### Calculated work function, density of states near the Fermi level, surface energy and net spin moment per atom for films that contain cobalt

We calculate the work function, density of states near the Fermi level, surface energy and net spin moment per atom of 13 films that contain cobalt with r2SCAN in the unnamed code and collect the values in the table below.

\begin{tabular}{lrrrrrr}
\hline
crystal & crystal structure & film & work function (eV) & DOS within 0.2 eV of the Fermi level (states/eV per atom) & surface energy (J/m²) & net moment per atom (μB) \\
\hline
Ta5CoMo4(110) & P4/mmm & 6.8 Å & 4.757 & 0.896 & 2.80 & 0.15 \\
Fe2Co3Ge(10-10) & P-3m1 & 6.9 Å & 4.382 & 0.395 & 2.42 & 1.82 \\
FeCo8Ni3(10-10) & P-31m & 11.1 Å & 4.477 & 0.803 & 2.60 & 1.67 \\
Co3Rh(311) & Cu3Au type & 5.4 Å & 4.492 & 0.823 & 2.49 & 1.77 \\
Sr2CoCu2S2O2(100) & I4/mmm & 7.6 Å & 3.756 & 0.140 & 0.80 & 0.32 \\
FeCo(110) & CsCl type & 10.0 Å & 4.935 & 0.415 & 2.69 & 2.37 \\
TaAlCo2(110) & Heusler & 8.3 Å & 4.640 & 0.564 & 2.78 & 0.35 \\
FeCo4Ni4(001) & I4/mmm & 6.9 Å & 4.638 & 1.016 & 2.55 & 1.49 \\
La2CoCuO6(11-20) & R-3 & 5.5 Å & 5.358 & 0.163 & 0.89 & 0.22 \\
Al5CoRu4(110) & P4/mmm & 4.2 Å & 4.701 & 0.704 & 2.46 & 0.41 \\
Co3Ni2Pt(001) & I4\_1/amd & 10.5 Å & 4.612 & 0.901 & 2.58 & 1.30 \\
Fe6Co5Ni(010) & Cmmm & 11.9 Å & 4.885 & 0.532 & 2.56 & 2.29 \\
MnAlCo2(110) & Heusler & 9.9 Å & 4.742 & 0.539 & 2.36 & 1.29 \\
\hline
\end{tabular}

The net spin moment per atom peaks at 2.37 μB for FeCo(110) and bottoms out at 0.15 μB for Ta5CoMo4(110). Knowing the surface energy tells us little about the net spin moment per atom here. Of the crystals, 5 contain iron. Their mean net spin moment per atom is 1.93 μB, compared with 0.73 μB for the rest.